Crystals that contain gallium: volume per atom, elastic constant C13, elastic constant C12 and longitudinal speed of sound

This table gives calculated volume per atom, elastic constant C13, elastic constant C12 and longitudinal speed of sound for 17 crystals that contain gallium. All values come from MACE-MPA-0 calculations that we run in MACE 0.3.16.

```
crystal       structure  volume per atom (Å³)  C13 (GPa)  C12 (GPa)  longitudinal speed of sound (km/s)
AlGa2InO6         P-3m1                11.024        106        175                               6.892
Ga3InO6              R3                10.733        106        152                               6.542
La2ScGaO6        P4/mmm                12.736        100        125                               6.763
Zn2AlGa3O8         R-3m                10.555         99        121                               6.999
ScGa2BiO6            R3                11.844         72        128                               5.513
ScAlGaBiO6           R3                11.314         70        134                               5.918
Sc2GaCo          P4/mmm                17.000         68         60                               5.308
GaBP2              P3m1                15.722         62         57                               6.420
Ga3CuP2S2         P-4m2                20.088         58         34                               5.339
Ga3B2SbAs3N3       P31m                15.384         42         55                               4.489
Al3GaSe6             R3                21.236         36         57                               4.523
GaIn2Sb3          I-4m2                33.915         36         18                               3.596
NaEuGa6          P4/mmm                20.555         28         26                               3.362
GaAuTe2             R3m                32.043         25         31                               2.713
GaIn2Sb3           P3m1                34.011         24         30                               3.575
Sc2AlGaSe6           R3                23.646         24         35                               4.223
BaMgGa           P4/nmm                31.663         18         14                               3.239
```

The highest longitudinal speed of sound we find is that of Zn2AlGa3O8, 6.999 km/s, and the lowest longitudinal speed of sound is that of GaAuTe2, 2.713 km/s. As a rule, the table shows a higher longitudinal speed of sound for crystals whose elastic constant C13 is higher. Compared with Zn2AlGa3O8, Ga3InO6 goes against the trend. It has a higher elastic constant C13, 106 GPa instead of 99 GPa, and still its longitudinal speed of sound of 6.542 km/s is lower than the 6.999 km/s of Zn2AlGa3O8. Averaged over the 6 crystals that contain oxygen, the longitudinal speed of sound is 6.438 km/s. For the remaining crystals, the mean is 4.253 km/s.